Calculated mean nearest-neighbour distance and longitudinal speed of sound of crystals that contain fluorine

For this screening we calculated the mean nearest-neighbour distance and longitudinal speed of sound of 9 crystals that contain fluorine using SevenNet-l3i5 as implemented in SevenNet, and the results are collected in the table.

| crystal | structure | mean nearest-neighbour distance (Å) | longitudinal speed of sound (km/s) |
|---|---|---|---|
| Al2GaF9 | P4/mmm | 1.834 | 8.117 |
| Mg3ZnF8 | Immm | 2.017 | 6.599 |
| NaMgF3 | cubic perovskite | 2.140 | 6.597 |
| SrCa2F6 | P-3m1 | 2.387 | 5.878 |
| Mg6CdHgF16 | C2/m | 2.034 | 5.513 |
| MnF2 | P4_2/mnm | 2.147 | 5.460 |
| CaCdF4 | C2/m | 2.380 | 5.332 |
| MgAgF3 | cubic perovskite | 2.158 | 5.022 |
| Ag8O3F | P-3m1 | 2.351 | 4.029 |

At the top of the range, the longitudinal speed of sound of Al2GaF9 is highest, at 8.117 km/s. At the bottom sits Ag8O3F, with 4.029 km/s. Crystals with a higher longitudinal speed of sound mostly have a smaller mean nearest-neighbour distance, though the trend is not strict. Compare SrCa2F6 with MgAgF3: the longitudinal speed of sound is higher for SrCa2F6 (5.878 km/s against 5.022 km/s), while the mean nearest-neighbour distance is larger (2.387 Å against 2.158 Å).